The table lists ionisation energy, band gap and electron affinity for 6 sheets that contain germanium, calculated with LDA in SIESTA. Structures: relaxed with r2SCAN+rVV10 prior to the calculations reported here.

| crystal | form | ionisation energy (eV) | band gap (eV) | electron affinity (eV) |
|---|---|---|---|---|
| GeSnS3 | 2 layers | 5.59 | 1.572 | 4.017 |
| TiGeO3 | single layer | 5.89 | 1.707 | 4.180 |
| GeBiSbTe4 | single layer | 5.16 | 0.842 | 4.319 |
| Ge2Sb2Se5 | 2 layers | 5.26 | 0.328 | 4.935 |
| Ge2Sb2S5 | turned 180°, S over a deeper S | 5.55 | 0.526 | 5.028 |
| Sc2Ge2Se5 | 2 layers | 6.07 | 0.895 | 5.178 |

Where the band gap is larger, the ionisation energy is mostly higher as well. Against the trend, GeSnS3, although its band gap (1.572 eV) is larger than that of Sc2Ge2Se5 (0.895 eV), has an ionisation energy of 5.59 eV, which is lower than the 6.07 eV of Sc2Ge2Se5. The largest band gap in the table belongs to TiGeO3 (1.707 eV), the smallest band gap to Ge2Sb2Se5 (0.328 eV). Mean band gap: 0.565 eV for the 3 crystals that contain antimony, 1.391 eV for the rest.